For 16 crystals of space group C2/m, the band gaps were computed at the PBE level with GPAW. The results are collected in the table. Structural relaxation was carried out in advance with PBEsol. The column of mean atomic masses is taken from the formulas and does not stem from the calculations.

```
crystal	mean atomic mass (u)	band gap (eV)
WMoSi4	65	0.0
Mg6Te4SeS	64	0.4
ZnSnO3	46	0.7
Rb4PdPtC4	69	1.3
FeCo3Ni3Pt	75	0.0
Ga2AsN	57	0.0
Al2O3	20	4.7
NaCo2AgO4	39	0.5
Ni2Rh3Ru	88	0.0
Sc2Ga2SiO8	30	3.3
Nb2O5	38	2.2
ScAlN2	25	0.8
AlInCu2O4	42	1.0
TiTa2W	148	0.0
HfSiGe2O8	40	2.4
Sr2CdTeO6	51	1.8
```

For the 8 crystals that contain oxygen, the band gap averages 2.1 eV, whereas the remaining crystals average 0.3 eV. Crystals with a larger band gap tend to have a lower mean atomic mass. An exception is formed by Rb4PdPtC4 and NaCo2AgO4: the band gap of Rb4PdPtC4 (1.3 eV) is larger than that of NaCo2AgO4 (0.5 eV), yet its mean atomic mass (69 u) is higher than that of NaCo2AgO4 (39 u). Some of these crystals exist only on paper, and calculations of this kind do not show whether all of them can be made.